**Computed values for crystals that contain oxygen: band gaps**

The table covers 10 crystals that contain oxygen. Its columns give the band gaps, as calculated with LDA (VWN) in FLEUR. The geometries come from an earlier relaxation with PBEsol. The mean atomic mass comes from the formula alone, not from the calculations.

| crystal | structure | mean atomic mass (u) | band gap (eV) |
|---|---|---|---|
| Ti2O3 | R-3c | 29 | 0.0 |
| MnCoO3 | R-3 | 32 | 0.0 |
| BaSnO3 | cubic perovskite | 61 | 0.7 |
| SnPbO3 | cubic perovskite | 75 | 1.3 |
| TaAgO3 | R-3c | 67 | 1.7 |
| GeO2 | Pbcn | 35 | 1.9 |
| PbSb2O6 | P-31m | 61 | 1.9 |
| ZrTiPb2O6 | Fm-3m | 65 | 2.3 |
| LuGaO3 | P6_3/mmc | 59 | 2.3 |
| ScAlO3 | P6_3/mmc | 24 | 2.7 |

No clear link between the mean atomic mass and the band gap appears in these data.